Crystals of space group Pmn2_1: transverse speed of sound, estimated Vickers hardness, volume per atom and bulk modulus

Set: 10 crystals of space group Pmn2_1. Quantities: transverse speed of sound, estimated Vickers hardness, volume per atom and bulk modulus. Source: PET-OMAD-S calculations in UPET 0.3.1.

```json
[
  {"crystal": "InAlN2", "transverse speed of sound (km/s)": 3.868, "estimated Vickers hardness (GPa)": 12, "volume per atom (Å³)": 12.749, "bulk modulus (GPa)": 160.4},
  {"crystal": "In2AsP", "transverse speed of sound (km/s)": 2.283, "estimated Vickers hardness (GPa)": 4, "volume per atom (Å³)": 26.769, "bulk modulus (GPa)": 58.9},
  {"crystal": "AlGa2SbAs2", "transverse speed of sound (km/s)": 2.669, "estimated Vickers hardness (GPa)": 5, "volume per atom (Å³)": 24.597, "bulk modulus (GPa)": 59.2},
  {"crystal": "Ge3C", "transverse speed of sound (km/s)": 3.213, "estimated Vickers hardness (GPa)": 9, "volume per atom (Å³)": 16.793, "bulk modulus (GPa)": 100.5},
  {"crystal": "Al2AsP", "transverse speed of sound (km/s)": 3.557, "estimated Vickers hardness (GPa)": 6, "volume per atom (Å³)": 21.620, "bulk modulus (GPa)": 75.3},
  {"crystal": "GeSn2C", "transverse speed of sound (km/s)": 2.500, "estimated Vickers hardness (GPa)": 6, "volume per atom (Å³)": 21.249, "bulk modulus (GPa)": 78.4},
  {"crystal": "Si2Ge3Sn", "transverse speed of sound (km/s)": 2.767, "estimated Vickers hardness (GPa)": 5, "volume per atom (Å³)": 23.476, "bulk modulus (GPa)": 65.2},
  {"crystal": "In2SbAs", "transverse speed of sound (km/s)": 1.934, "estimated Vickers hardness (GPa)": 3, "volume per atom (Å³)": 31.275, "bulk modulus (GPa)": 46.6},
  {"crystal": "Ga2AsP", "transverse speed of sound (km/s)": 2.913, "estimated Vickers hardness (GPa)": 6, "volume per atom (Å³)": 21.341, "bulk modulus (GPa)": 69.8},
  {"crystal": "Ge7Sn", "transverse speed of sound (km/s)": 2.504, "estimated Vickers hardness (GPa)": 5, "volume per atom (Å³)": 24.204, "bulk modulus (GPa)": 58.1}
]
```

In most cases, where the transverse speed of sound is higher, the estimated Vickers hardness is higher. Not all pairs follow the trend. Si2Ge3Sn has a higher transverse speed of sound than GeSn2C (2.767 km/s vs. 2.500 km/s). Its estimated Vickers hardness is lower, though: 5 GPa vs. 6 GPa. Al2AsP 3.557 km/s, Ga2AsP 2.913 km/s, In2AsP 2.283 km/s. Here one element moves down its group, and the transverse speed of sound falls each time. The transverse speed of sound is highest for InAlN2 and lowest for In2SbAs. The two values are 3.868 km/s and 1.934 km/s.